The table holds degree of spin polarisation near the Fermi level and formation energy for 11 crystals that contain manganese. The values come from PBE calculations run in GPAW.

| crystal | degree of spin polarisation (%) | formation energy (eV/atom) |
|---|---|---|
| Mn4Bi3As (P-6m2) | 5 | 0.16 |
| MnCd3O4 (Pm-3m) | 85 | -1.01 |
| NbMn (Cmmm) | 42 | 0.08 |
| MnNiPdPt (Pmmm) | 8 | -0.22 |
| Mn2Fe3 (C2/m) | 61 | 0.09 |
| BaMnPbSb (Imm2) | 0 | -0.29 |
| Mn4AsP3 (P-6m2) | 25 | -0.40 |
| MnInAgPd (F-43m) | 28 | -0.12 |
| Mn3CoNi2P3 (Amm2) | 59 | -0.57 |
| Mn6AlAuC2 (P4/mmm) | 4 | -0.10 |
| MnNi (CsCl type) | 66 | -0.03 |

Degree of spin polarisation near the Fermi level does not follow formation energy in any clear way across these crystals. The highest degree of spin polarisation near the Fermi level in the table belongs to MnCd3O4 (85 %), the lowest to BaMnPbSb (0 %).